The table below gives the shear modulus, transverse speed of sound, formation energy and bulk modulus of 14 crystals that contain arsenic, as calculated with r2SCAN in the unnamed code.

```
crystal	structure	shear modulus (GPa)	transverse speed of sound (km/s)	formation energy (eV/atom)	bulk modulus (GPa)
La5As4P	Immm	44.4	2.8	-1.841	70.8
ThAs	CsCl type	36.0	1.9	-1.257	101.4
SrTiNiAs2	I-4m2	30.0	2.3	-1.016	70.8
Al2AsP	P3m1	46.8	3.9	-0.683	82.8
Al2GaAs2P	P3m1	48.1	3.5	-0.606	79.5
In2CuAsSe2	I-4m2	24.6	2.1	-0.492	59.6
Al2SbAs	P3m1	36.6	3.0	-0.399	63.3
Ga6Sb2AsP3	C2	46.3	3.1	-0.356	70.8
In4SbAsP2	Amm2	28.3	2.3	-0.308	57.0
AlTlAsP	Pmm2	34.3	2.5	-0.262	65.5
MoSiAs	P4/nmm	91.3	3.6	-0.255	168.4
CdGeAs2	I-42d	31.0	2.4	-0.155	61.4
ZnSiSbAs	I2_12_12_1	40.2	2.9	-0.116	65.1
Fe3As	Cu3Au type	67.2	2.9	-0.059	157.6
```

When the crystals are compared by formation energy and by transverse speed of sound, no clear connection between the two is found. Of all crystals listed, Fe3As has the highest formation energy, at −0.059 eV/atom, and La5As4P the lowest, at −1.841 eV/atom.

Some of the crystals here exist only on paper, and calculations of this kind cannot show whether all of them can be made.